# A look at crystals of space group Pmmn that contain oxygen through their mean nearest-neighbour distance and band gap

For 12 crystals of space group Pmmn that contain oxygen, we calculated the mean nearest-neighbour distance and band gap with PBE, using the unnamed plane-wave code. The results are collected in the table that follows.

```
crystal   mean nearest-neighbour distance (Å)  band gap (eV)
CaCo2O4                                1.9689            1.0
CdCo2O4                                1.9583            0.4
Ta2O5                                  1.9117            2.4
CoCu2O3                                1.9399            0.0
HfSnO4                                 2.0529            1.7
BaSrCuO3                               2.1710            0.0
ZrTiO4                                 1.9847            2.3
SrCu2O3                                2.0272            0.0
ZrHfO4                                 2.0733            4.2
BaSrO4                                 1.8867            2.5
MgCo2O4                                1.9268            0.6
HfNbO4                                 2.0496            0.0
```

The band gap does not appear to follow the mean nearest-neighbour distance in any clear way for this set of crystals. The crystals HfSnO4 and HfNbO4 have nearly the same mean nearest-neighbour distance, 2.0529 Å and 2.0496 Å, yet their band gap differs clearly: 1.7 eV against 0.0 eV.